## Sheets that contain gallium: mean nearest-neighbour distance and electron affinity

This table gathers calculated mean nearest-neighbour distance and electron affinity for 11 sheets that contain gallium. The calculations were done in the unnamed plane-wave code with PBE+D3(BJ).

| crystal | form | mean nearest-neighbour distance (Å) | electron affinity (eV) |
|---|---|---|---|
| GaS | 2 layers | 2.34 | 3.866 |
| GaSe | parallel, Se over Se | 2.46 | 3.901 |
| Ga3Te2Se | 2 layers | 2.52 | 3.723 |
| Ga2SeS | single layer | 2.38 | 3.793 |
| Li3AlGa2S6 | 2 layers | 2.33 | 4.500 |
| GaIn2Se3 | 2 layers | 2.53 | 4.412 |
| GaInTeSe | 2 layers | 2.64 | 4.261 |
| Ga3InSe4 | 2 layers | 2.49 | 4.265 |
| ZnGa2S4 | 2 layers | 2.28 | 4.137 |
| GaIn3Se3S | single layer | 2.54 | 4.383 |
| Ga3SeS2 | single layer | 2.37 | 3.827 |

- The largest electron affinity belongs to Li3AlGa2S6 (4.500 eV). The smallest electron affinity belongs to Ga3Te2Se (3.723 eV).
- We see no clear link between the mean nearest-neighbour distance and the electron affinity among these crystals.
- Among the crystals that contain indium, 4 in all, the mean electron affinity is 4.330 eV, while the remaining crystals average 3.964 eV.